Results for films that contain silicon, mean nearest-neighbour distance, surface energy and density of states near the Fermi level

For 9 films that contain silicon I computed the mean nearest-neighbour distance, surface energy and density of states near the Fermi level with PBE in Quantum ESPRESSO 7.5, and the results are collected in the table below.

| crystal | crystal structure | film | mean nearest-neighbour distance (Å) | surface energy (J/m²) | DOS within 0.2 eV of the Fermi level (states/eV per atom) |
|---|---|---|---|---|---|
| Al2Si(10-10) | CdI2 type | 12.3 Å | 2.688 | 0.852 | 0.474 |
| ZrPtSi2(100) | Pmn2_1 | 8.2 Å | 2.545 | 1.138 | 0.375 |
| VCoNiSi6(100) | I4mm | 3.6 Å | 2.349 | 1.405 | 0.500 |
| RuSi(110) | CsCl type | 6.2 Å | 2.505 | 1.689 | 0.537 |
| NbSiC2(11-20) | P3m1 | 4.8 Å | 1.892 | 1.778 | 0.354 |
| HfTiSi4(010) | Amm2 | 7.2 Å | 2.498 | 1.911 | 0.716 |
| WSiGe(110) | I4mm | 9.3 Å | 2.560 | 1.923 | 0.618 |
| Ta3Si4Ge2(001) | C2 | 20.0 Å | 2.603 | 1.978 | 0.561 |
| TiSi(001) | Pnma | 7.5 Å | 2.461 | 2.432 | 1.064 |

Looking at the surface energy, the extremes are TiSi(001) at 2.432 J/m² and Al2Si(10-10) at 0.852 J/m². Crystals with a higher surface energy tend to have a higher density of states near the Fermi level as well, though the trend is not strict. The trend breaks for NbSiC2(11-20) relative to Al2Si(10-10), where a higher surface energy (1.778 J/m² rather than 0.852 J/m²) comes with a density of states near the Fermi level that is lower, namely 0.354 states/eV per atom rather than 0.474 states/eV per atom.